Crystals of space group P4/nmm that contain germanium: bulk modulus, volume per atom and elastic constant C11

The table lists 13 crystals of space group P4/nmm that contain germanium with their bulk modulus, volume per atom and elastic constant C11. All values were calculated with PET-MAD-S 1.6 in UPET.

| crystal | bulk modulus (GPa) | volume per atom (Å³) | C11 (GPa) |
|---|---|---|---|
| WSiGe | 186.6 | 14.21 | 346.46 |
| TaRuGe | 178.9 | 16.02 | 259.77 |
| RuSiGe | 139.9 | 15.13 | 241.92 |
| TiRuGe | 150.6 | 16.15 | 229.77 |
| PdIrGe | 169.1 | 15.71 | 222.43 |
| PdMoGe | 167.4 | 15.67 | 210.99 |
| TaPdGe | 153.3 | 16.70 | 167.33 |
| ThCu2Ge2 | 112.4 | 17.48 | 165.26 |
| LiBe2Ge2 | 71.3 | 14.44 | 118.76 |
| BaScGeF | 46.4 | 25.62 | 93.15 |
| BaGaGeF | 44.5 | 22.26 | 83.51 |
| LiBe2GePb | 57.1 | 16.79 | 69.23 |
| CaCd3Ge | 49.0 | 23.74 | 67.21 |

The bulk modulus ranges from 44.5 GPa for BaGaGeF to 186.6 GPa for WSiGe. The table shows a trend. When the elastic constant C11 is higher, the bulk modulus is mostly higher too. Among the departures from this tendency is RuSiGe. Its elastic constant C11 of 241.92 GPa exceeds the 210.99 GPa of PdMoGe, whereas its bulk modulus (139.9 GPa) is lower than the 167.4 GPa found for PdMoGe. Of the crystals here, 3 contain palladium. For them the mean bulk modulus is 163.3 GPa, against 103.7 GPa for the others.